Here are 10 point defects in crystals that contain gallium. The columns show change in volume per atom and distance to the site's neighbours. These are calculated values. The method is PBEsol, and the program is VASP.

```
crystal       crystal structure                      defect  change in volume (%)  mean distance to neighbours (Å)
GaBPN                    Pmn2_1  Hg-doped, cell of 32 atoms                 5.102                           2.2097
GaTlAsP                     R3m                    14.3% Pb                 3.221                           2.7372
AlGa2AsN2                  P3m1  Cd-doped, cell of 24 atoms                 3.140                           2.2477
AlGaIn2Sb4                 Pmm2  Hg-doped, cell of 32 atoms                 0.734                           2.7713
AlGa2Sb3                     Cm                    16.7% Si                 0.420                           2.6275
Ga2SbAs                     R3m  Sn-doped, cell of 28 atoms                −0.188                           2.5757
Ga3In3Sb2As4               P3m1  Se-doped, cell of 36 atoms                −0.315                           2.5945
GaIn2AsP2                  P3m1  Hg-doped, cell of 36 atoms                −0.356                           2.5220
GaInP2                     P3m1                    12.5% Cd                −0.386                           2.5021
Al5Ga3Sb4As4               P3m1                      20% Be                −3.417                           2.3864
```

Hg-doped GaBPN has the largest change in volume per atom in the table, at 5.102 %. Al5Ga3Sb4As4 with 20% Be has the smallest, at −3.417 %. The change in volume per atom and the distance to the site's neighbours show no clear relation in this table.